Below you'll find volume per atom, lattice parameter b and minimum direct gap for 7 crystals of space group P2/m that contain selenium. These are calculated values (PBE+D3(BJ), run in GPAW). The mean atomic mass doesn't come out of the calculations at all. It is fixed by the formula.

```
crystal    volume per atom (Å³)  b (Å)  mean atomic mass (u)  minimum direct gap (eV)
Mo2SeS3                  17.862  3.179                    61                      1.3
MgAlSe2I                 26.700  3.702                    67                      1.5
Bi4Te3Se3                30.791  4.261                   146                      0.1
WMoTeSe3                 20.849  3.333                   107                      1.0
GeSnSe2S2                22.567  3.633                    69                      0.6
ZrPtSe2S2                21.214  3.682                    85                      0.6
Ga4TeSe2S                25.251  3.822                    75                      0.8
```

MgAlSe2I has the largest minimum direct gap in the table (1.5 eV), and Bi4Te3Se3 has the smallest minimum direct gap (0.1 eV). Crystals with a larger minimum direct gap mostly have a lower mean atomic mass, though not in every case. A case that breaks the pattern is WMoTeSe3. Its minimum direct gap is larger than that of GeSnSe2S2 (1.0 eV vs. 0.6 eV), and still its mean atomic mass is higher, 107 u against 69 u for GeSnSe2S2.